The following table lists 10 crystals that contain tantalum together with their effective electron mass, effective hole mass and band gap, values that were obtained from PBEsol calculations carried out in CP2K. The crystal structures used in these calculations had previously been relaxed with PBE. The column of mean atomic masses stands apart from the rest, as these values follow from the formula rather than from the calculations. These results say nothing about whether each crystal can be made in practice, and some of the structures considered are purely hypothetical.

```
crystal    structure  electron mass (mₑ)  mean atomic mass (u)  hole mass (mₑ)  band gap (eV)
YTaNbAlO8         P2                3.72                    43            1.85           3.39
LuYTa2O8          P2                2.00                    63            2.77           4.06
LaLuTa2O8         P2                1.99                    67            3.94           3.99
LaYTa2O8          P2                1.66                    60            2.22           3.91
Ta2ZnO6     P4_2/mnm                0.92                    58            1.81           2.72
KLiTaNbO6         R3                0.85                    42            1.53           2.56
Sc3TaO7         Cmmm                0.82                    39            0.72           2.70
Ta3SbO10          Pm                0.63                    59            2.10           0.83
Y2TaNbO8       P-4m2                0.46                    48            2.72           1.76
TaAl3O7         Cmmm                0.32                    34            0.93           1.26
```

Looking across the table, the effective electron mass is mostly larger where the band gap is larger, even if this does not hold for every pair of crystals. The comparison between LaLuTa2O8 and YTaNbAlO8 does not fit this picture. The band gap of LaLuTa2O8 is 3.99 eV, larger than the 3.39 eV of YTaNbAlO8, but the effective electron mass of LaLuTa2O8 is smaller, at 1.99 mₑ compared with 3.72 mₑ.